Calculated density of states near the Fermi level and defect formation energy of nitrogen vacancies in crystals that contain nitrogen

For 12 nitrogen vacancies in crystals that contain nitrogen, the table gives the density of states near the Fermi level and defect formation energy as calculated with PBEsol in VASP.

| crystal | crystal structure | defect | DOS within 0.4 eV of the Fermi level (states/eV per atom) | defect formation energy (eV) |
|---|---|---|---|---|
| Hf8N5 | P-4m2 | N vacancy (site 4 of 4), cell of 25 atoms | 0.42 | 3.44 |
| AlGaAsN | R3m | N vacancy, cell of 27 atoms | 0.15 | 0.83 |
| AlB2PN2 | Imm2 | N vacancy (next to 4 B), cell of 29 atoms | 0.21 | 4.16 |
| TiNbN2 | I4_1/amd | N vacancy, cell of 31 atoms | 0.46 | 2.26 |
| TiNb7N8 | Pmm2 | N vacancy (site 3 of 4), cell of 31 atoms | 0.32 | 3.09 |
| Ti2VCN2 | P3m1 | N vacancy (next to 3 Ti and 3 V), cell of 23 atoms | 0.44 | 1.95 |
| Ta3Nb5N8 | Pm | N vacancy (site 2 of 4), cell of 31 atoms | 0.28 | 3.12 |
| HfNbCN | P-6m2 | N vacancy, cell of 31 atoms | 0.26 | 3.14 |
| Zr2Ti2CN3 | R3m | N vacancy (site 2 of 3), cell of 31 atoms | 0.35 | 3.14 |
| CrMoN2 | P3m1 | N vacancy (site 1 of 4), cell of 31 atoms | 0.55 | 1.52 |
| Nb2CN | P-3m1 | N vacancy, +2% biaxial strain in the (0001) plane, cell of 35 atoms | 0.43 | 2.13 |
| Hf4CN2 | Cmme | N vacancy (site 2 of 2), cell of 27 atoms | 0.46 | 3.49 |

The table places the N vacancy in CrMoN2 at one end of the density of states near the Fermi level range, with 0.55 states/eV per atom, and the N vacancy in AlGaAsN at the other, with 0.15 states/eV per atom. We find no clear link between density of states near the Fermi level and defect formation energy in these data. Defect energies on this page are for neutral defects, with atoms exchanged with the pure elements.